**Overview of substitution energy and distance to the site's neighbours in tungsten-doped crystals that contain nitrogen**

Below are the substitution energy and distance to the site's neighbours of 11 tungsten-doped crystals that contain nitrogen. Every value was computed with PBEsol using Quantum ESPRESSO.

```
crystal    crystal structure                     defect  substitution energy (eV)  mean distance to neighbours (Å)
Zr2Hf2CN3               R-3m  W-doped, cell of 32 atoms                      3.70                            2.251
HfTi2N3                P-3m1  W-doped, cell of 24 atoms                      3.39                            2.196
Ti4CN                   Cmmm  W-doped, cell of 24 atoms                      0.64                            2.080
Ti2NbMoN4              P-3m1  W-doped, cell of 32 atoms                      0.27                            2.161
Hf3C2N                I4/mmm  W-doped, cell of 30 atoms                      3.27                            2.268
TaNb2N3                 Amm2  W-doped, cell of 30 atoms                      1.55                            2.188
ZrHfTiN3                P3m1  W-doped, cell of 24 atoms                      3.33                            2.187
Hf2CN                   R-3m  W-doped, cell of 28 atoms                      2.82                            2.256
InN                rock salt  W-doped, cell of 32 atoms                      1.38                            2.130
HfTi3C3N                 R3m  W-doped, cell of 32 atoms                      1.25                            2.165
TiMoCN                  P3m1  W-doped, cell of 36 atoms                      0.12                            2.172
```

Of all the entries, W-doped Hf3C2N comes out with the largest distance to the site's neighbours (2.268 Å) and W-doped Ti4CN with the smallest distance to the site's neighbours (2.080 Å). Crystals with a higher substitution energy mostly show a larger distance to the site's neighbours as well, with some exceptions.

This does not hold for W-doped InN and W-doped TiMoCN. The substitution energy of W-doped InN is higher (1.38 eV against 0.12 eV), but its distance to the site's neighbours of 2.130 Å is smaller than the 2.172 Å of W-doped TiMoCN. The 6 crystals that contain hafnium have a mean distance to the site's neighbours of 2.220 Å, compared with 2.146 Å for the rest.

The defects carry no charge, and atoms are exchanged with the pure elements when computing their energies.